Aluminium-doped crystals: calculated distance to the site's neighbours and maximum gap near the Fermi level

The distance to the site's neighbours and maximum gap near the Fermi level shown in the table for 19 aluminium-doped crystals are not measured but computed, using PBE as implemented in GPAW.

| crystal | crystal structure | defect | mean distance to neighbours (Å) | max. gap near the Fermi level (eV) |
|---|---|---|---|---|
| Cu2ZnSnS4 | I-42m | Al-doped, cell of 32 atoms | 2.290 | 0.28 |
| Mg5Zn3O8 | C2/m | Al-doped, cell of 32 atoms | 1.984 | 2.25 |
| ZnSe | zinc blende | Al-doped, cell of 32 atoms | 2.458 | 1.11 |
| SiO2 | C2 | Al-doped, cell of 24 atoms | 1.761 | 5.33 |
| HfSiO4 | I-4m2 | Al-doped, +1% biaxial strain in the (001) plane, cell of 24 atoms | 1.763 | 4.63 |
| YNbSi2O8 | I-4 | Al-doped, cell of 24 atoms | 1.808 | 2.47 |
| BN | – | Al-doped, sheet, cell of 32 atoms | 1.736 | 3.83 |
| HfSnO4 | Cmmm | Al-doped, +1.6% biaxial strain in the (100) plane, cell of 24 atoms | 2.021 | 2.22 |
| Si3Ge2 | R3m | Al-doped, cell of 40 atoms | 2.459 | 0.24 |
| GeSnO4 | Cmmm | Al-doped, cell of 24 atoms | 1.954 | 1.18 |
| SiC | P6_3mc | Al-doped, cell of 48 atoms | 1.988 | 1.83 |
| ZnBeTeSe | P3m1 | Al-doped, cell of 36 atoms | 2.600 | 1.29 |
| CdSe | wurtzite | Al-doped, cell of 36 atoms | 2.470 | 0.54 |
| ZnCd3S4 | P-43m | Al-doped, cell of 32 atoms | 2.312 | 1.21 |
| Si5Ge3 | R3m | Al-doped, cell of 32 atoms | 2.442 | 0.48 |
| MgZrN2 | R-3m | Al-doped, cell of 28 atoms | 2.180 | 0.97 |
| Si3Ge7 | R3m | Al-doped, cell of 30 atoms | 2.462 | 0.24 |
| Rb2PbO3 | Cmc2_1 | Al-doped, cell of 36 atoms | 1.898 | 0.70 |
| HfZnF6 | Fm-3m | Al-doped, cell of 32 atoms | 1.860 | 5.97 |

If we separate out the 3 crystals that contain hafnium, their mean maximum gap near the Fermi level is 4.27 eV, while the others average 1.50 eV. A general trend links the two properties, in that a larger maximum gap near the Fermi level usually comes with a smaller distance to the site's neighbours. Compare Al-doped ZnBeTeSe with Al-doped Cu2ZnSnS4: Al-doped ZnBeTeSe has the larger maximum gap near the Fermi level, 1.29 eV against 0.28 eV, while its distance to the site's neighbours of 2.600 Å is larger than the 2.290 Å of Al-doped Cu2ZnSnS4. The same reversal appears when Al-doped HfSnO4 is compared with Al-doped Rb2PbO3. The maximum gap near the Fermi level of Al-doped HfSnO4, 2.22 eV, is larger than that of Al-doped Rb2PbO3, 0.70 eV, whereas the distance to the site's neighbours of Al-doped HfSnO4 is larger, at 2.021 Å against 1.898 Å.